# Calculated mean nearest-neighbour distance and density for crystals of space group Pm that contain antimony

The table holds calculated mean nearest-neighbour distance and density. It covers 12 crystals of space group Pm that contain antimony. The calculations used PBEsol in GPAW 26.7.0. Mean atomic mass comes from the chemical formula alone, not from the calculations.

```
crystal        mean nearest-neighbour distance (Å)  mean atomic mass (u)  density (g/cm³)
CuSbS2O8                                      1.58                    31            4.034
Ga3InSb2As2                                   2.53                    90            5.517
Al2GaInSb2As2                                 2.53                    79            4.850
CuSbTe2O8                                     1.90                    47            4.860
SbP3                                          2.36                    54            4.448
Al3Ga5Sb6As2                                  2.57                    82            4.986
CuSbSe2O8                                     1.74                    39            4.525
SbAs3                                         2.58                    87            6.193
AlIn3Sb2As2                                   2.60                    96            5.342
TaNb2SbO10                                    1.89                    46            5.593
Ga4BiSb3                                      2.66                   107            6.050
Al2GaInSbAs3                                  2.52                    73            4.738
```

The mean nearest-neighbour distance ranges from 1.58 Å for CuSbS2O8 to 2.66 Å for Ga4BiSb3. As a rule, the mean nearest-neighbour distance is larger where the mean atomic mass is higher. The rule is not strict. Compare Ga3InSb2As2 and Al3Ga5Sb6As2. The mean atomic mass of Ga3InSb2As2 is higher: 90 u against 82 u. But its mean nearest-neighbour distance is smaller: 2.53 Å against 2.57 Å.